For 9 sheets that contain selenium, we calculated the energy above the bulk and effective electron mass with r2SCAN+rVV10, using VASP, and collect the results here.

| crystal | form | energy above the bulk (J/m²) | electron mass (mₑ) |
|---|---|---|---|
| SnSeS | 3 layers | 0.3 | 0.35 |
| Sb4Te3Se3 | single layer | 0.3 | 0.13 |
| Mo2SeS3 | 3 layers | 0.4 | 0.58 |
| BiSbTeSe2 | 2 layers | 0.3 | 0.11 |
| Ge2Sb4Te5Se3 | single layer | 0.4 | 0.14 |
| AgBiP2Se6 | single layer | 0.3 | 0.52 |
| Sn2SeS | single layer | 0.5 | 0.14 |
| SnSe | 3 layers | 0.5 | 0.18 |
| MoSe2 | single layer | 0.4 | 0.50 |

No clear link between energy above the bulk and effective electron mass appears in these data.